Computed maximum atomic spin moment and maximum gap near the Fermi level for point defects in crystals that contain tellurium

The table below lists the maximum atomic spin moment and maximum gap near the Fermi level of 6 point defects in crystals that contain tellurium, all calculated with PBEsol in SIESTA 5.4.2. The crystal structures had already been relaxed with PBE before these calculations were made.

| crystal | crystal structure | defect | max. spin moment of an atom (μB) | max. gap near the Fermi level (eV) |
|---|---|---|---|---|
| CrGeTe3 | – | Fe-doped, sheet, cell of 30 atoms | 3.335 | 0.269 |
| Mg3MnTe4 | P-4m2 | Sb-doped, cell of 32 atoms | 4.514 | 0.245 |
| Zn4TeSe3 | P-43m | In-doped, cell of 32 atoms | 0.252 | 0.643 |
| MgMnTe2 | P-4m2 | Bi-doped, cell of 32 atoms | 4.354 | 0.526 |
| Ga2CdTe4 | I-4 | Ga vacancy (site 2 of 2), cell of 34 atoms | 0.202 | 0.464 |
| WTe2 | – | 8.33% In, sheet | 0.123 | 0.260 |

For maximum atomic spin moment, Sb-doped Mg3MnTe4 sits at the upper end of the table with 4.514 μB and WTe2 with 8.33% In at the lower end with 0.123 μB. As far as this table goes, the maximum atomic spin moment and the maximum gap near the Fermi level seem to be unrelated.